A table of minimum direct gaps for crystals that contain boron

The following table gives 19 crystals that contain boron together with their minimum direct gaps, as obtained from PBE+D3(BJ) calculations run in GPAW. The mean atomic mass, by contrast, is not a result of the calculations. It can be found from the formula.

| crystal | structure | mean atomic mass (u) | minimum direct gap (eV) |
|---|---|---|---|
| B2SbP | P3m1 | 43.6 | 1.26 |
| GaB5P2N4 | Amm2 | 20.1 | 0.80 |
| AlB3P4 | Imm2 | 22.9 | 0.90 |
| ScB5N6 | P-62m | 15.3 | 2.51 |
| CdB2I8 | P-3m1 | 104.5 | 0.63 |
| NaBH8O7 | P-1 | 9.1 | 4.05 |
| Al3B3P2N4 | Amm2 | 19.3 | 1.27 |
| AlB7N8 | Amm2 | 13.4 | 2.83 |
| AlBAsN | P-6m2 | 31.7 | 0.59 |
| AlB2Sb2As | P3m1 | 61.2 | 1.26 |
| RbBH8O7 | P-1 | 12.7 | 3.89 |
| NaBH4O4 | P2_1/c | 10.2 | 5.17 |
| MgB2Br8 | P-3m1 | 62.3 | 2.14 |
| AlBPN | R3m | 20.7 | 1.70 |
| MgB2I8 | P-3m1 | 96.5 | 0.91 |
| InBN2 | P-4m2 | 38.4 | 0.77 |
| AlB3P4 | Pmm2 | 22.9 | 0.69 |
| AlB2N3 | Amm2 | 15.1 | 2.65 |
| AlB5P2N4 | Cm | 16.6 | 1.17 |

The minimum direct gap is largest for NaBH4O4 (5.17 eV) and smallest for AlBAsN (0.59 eV). Crystals with a higher mean atomic mass tend to have a smaller minimum direct gap, although the trend is not strict. One exception is worth pointing out: MgB2Br8 has a higher mean atomic mass than GaB5P2N4 (62.3 u against 20.1 u), but its minimum direct gap is larger, 2.14 eV compared with 0.80 eV. Comparing MgB2I8 with AlBAsN gives another counterexample. The mean atomic mass of MgB2I8, at 96.5 u, is higher than the 31.7 u of AlBAsN, whereas its minimum direct gap, at 0.91 eV, is larger than the 0.59 eV found for AlBAsN. The mean minimum direct gap is 4.37 eV for the 3 crystals that contain oxygen and 1.38 eV for all other crystals in the table.